Calculated surface energy and mean nearest-neighbour distance for a set of films with (11-20) faces

The following table reports calculated values of the surface energy and mean nearest-neighbour distance for 11 films with (11-20) faces, obtained at the PET-MAD-S 1.6 level in UPET.

```
crystal            crystal structure    film  surface energy (J/m²)  mean nearest-neighbour distance (Å)
Bi(11-20)                       R-3m  13.7 Å                    0.4                                3.027
SnPb4Se5(11-20)                 R-3m   4.4 Å                    0.2                                2.800
InAlSb2(11-20)                  P3m1   6.8 Å                    0.5                                2.688
Cd2HgTe2Se(11-20)               P3m1   4.5 Å                    0.2                                2.674
TaCu(11-20)                     R-3m   8.3 Å                    2.0                                2.608
In3SbP2(11-20)                  P3m1   8.6 Å                    0.5                                2.580
Ti4PdSi(11-20)                 P-6m2   4.5 Å                    1.8                                2.535
AlIn4As4P(11-20)                 R3m   4.3 Å                    0.5                                2.509
CuSi2P3(11-20)                  P3m1   7.5 Å                    0.6                                2.203
Hf3N2(11-20)                    R-3m   6.4 Å                    2.6                                2.155
Ga2CS(11-20)                     R3m   8.8 Å                    1.1                                2.028
```

With almost matching mean nearest-neighbour distances of 2.535 Å and 2.509 Å, Ti4PdSi(11-20) and AlIn4As4P(11-20) nonetheless differ distinctly in surface energy (1.8 J/m² versus 0.5 J/m²). Taken together, the entries show the surface energy falling as the mean nearest-neighbour distance grows in most cases, so that a larger mean nearest-neighbour distance mostly goes with a lower surface energy. One departure from the trend concerns TaCu(11-20) and AlIn4As4P(11-20). Although the mean nearest-neighbour distance of TaCu(11-20) is larger, at 2.608 Å compared with 2.509 Å, its surface energy is higher, 2.0 J/m² against 0.5 J/m². The comparison of Ti4PdSi(11-20) with CuSi2P3(11-20) also breaks the pattern: with 2.535 Å against 2.203 Å, Ti4PdSi(11-20) has the larger mean nearest-neighbour distance of the two, while its surface energy (1.8 J/m²) is higher than that of CuSi2P3(11-20) (0.6 J/m²).